Poisson's ratio, bulk modulus, mean nearest-neighbour distance and transverse speed of sound of crystals of three elements

Using MACE with MACE-MPA-0, I calculated the Poisson's ratio, bulk modulus, mean nearest-neighbour distance and transverse speed of sound of 8 crystals of three elements, as listed below.

```
crystal,Poisson's ratio,bulk modulus (GPa),mean nearest-neighbour distance (Å),transverse speed of sound (km/s)
Sc4InN5 (I4/m),0.198,184.0,2.214,5.2
Ti4AlN5 (R-3m),0.242,238.4,2.083,5.4
NbAlO4 (Pbcn),0.308,208.0,1.905,4.3
Ta2NbN3 (Amm2),0.317,411.2,2.216,3.7
La6LuSc (Pmm2),0.323,32.3,3.571,1.4
CeZnCu (Imm2),0.339,65.9,2.752,1.8
Al4CuRh (C2/m),0.341,133.1,2.627,3.0
SiSn2Pb7 (R3m),0.389,30.2,2.868,1.0
```

La6LuSc had the largest mean nearest-neighbour distance in the table (3.571 Å), and NbAlO4 had the smallest mean nearest-neighbour distance (1.905 Å). Crystals with a larger mean nearest-neighbour distance mostly had a lower transverse speed of sound. This did not hold for Sc4InN5 compared with NbAlO4. With a larger mean nearest-neighbour distance of 2.214 Å against 1.905 Å, Sc4InN5 still had a higher transverse speed of sound, 5.2 km/s against 4.3 km/s.